# Films with (311) faces: work function and surface energy

The table below gives work function and surface energy for 9 films with (311) faces, calculated with PBEsol using the unnamed plane-wave code.

| crystal | crystal structure | film | work function (eV) | surface energy (J/m²) |
|---|---|---|---|---|
| Cu2O(311) | Pn-3m | 7.6 Å | 5.4 | 1.19 |
| Mg2Ge(311) | antifluorite | 17.3 Å | 3.8 | 1.22 |
| CuAu3(311) | Cu3Au type | 4.8 Å | 5.1 | 1.25 |
| LaH2(311) | fluorite | 10.1 Å | 2.5 | 1.35 |
| Al2Pt(311) | antifluorite | 14.2 Å | 4.4 | 1.87 |
| Cu(311) | fcc | 10.7 Å | 4.6 | 1.93 |
| Ni3Ge(311) | Cu3Au type | 6.4 Å | 4.8 | 2.36 |
| Ni(311) | fcc | 9.4 Å | 4.8 | 2.74 |
| Rh(311) | fcc | 11.4 Å | 5.0 | 2.91 |

- The work function and the surface energy do not follow each other in any clear way here.
- If you separate the 3 crystals that contain copper from the others, their mean work function is 5.0 eV, against 4.2 eV for the remainder.
- Of the crystals listed, Cu2O(311) has the largest work function (5.4 eV) and LaH2(311) the smallest (2.5 eV).